Here we look at 10 crystals that contain bismuth. Their transverse speed of sound and density were calculated with MACE-MPA-0, using MACE, and are given in the table.

```
crystal        structure  transverse speed of sound (km/s)  density (g/cm³)
Sc3BiO6              R32                             3.323              5.6
Mg3BiAs2P          P-6m2                             1.655              3.7
SnPbBi2Cl2O4        Amm2                             1.484              7.3
NaBi3         Cu3Au type                             1.198              8.8
AuPdSn4Bi4            C2                             1.002              9.6
ScAlGaBiO6            R3                             3.210              6.6
TaNbBi2O8             P2                             2.333              8.2
MgBi2O6             Cmmm                             2.645              7.3
GaFeBi2O6             R3                             2.301              8.3
AgAu3Bi4O8          Imm2                             1.322              9.3
```

The highest transverse speed of sound we found belongs to Sc3BiO6, at 3.323 km/s. The lowest belongs to AuPdSn4Bi4, at 1.002 km/s. When we compare the density with the transverse speed of sound, we see that a higher density usually comes with a lower transverse speed of sound.

One case that goes against this is MgBi2O6 compared with Mg3BiAs2P. With a density of 7.3 g/cm³ against 3.7 g/cm³, MgBi2O6 has the higher density, but its transverse speed of sound of 2.645 km/s is higher than the 1.655 km/s of Mg3BiAs2P. GaFeBi2O6 compared with SnPbBi2Cl2O4 does not follow the tendency either. With 8.3 g/cm³ against 7.3 g/cm³, GaFeBi2O6 has the higher density, yet GaFeBi2O6 has a transverse speed of sound of 2.301 km/s, which is higher than the 1.484 km/s we got for SnPbBi2Cl2O4. The 7 crystals that contain oxygen have a mean transverse speed of sound of 2.374 km/s, compared with 1.285 km/s for the others. Keep in mind that these calculations cannot show whether every one of these crystals can be made. Some are only known on paper.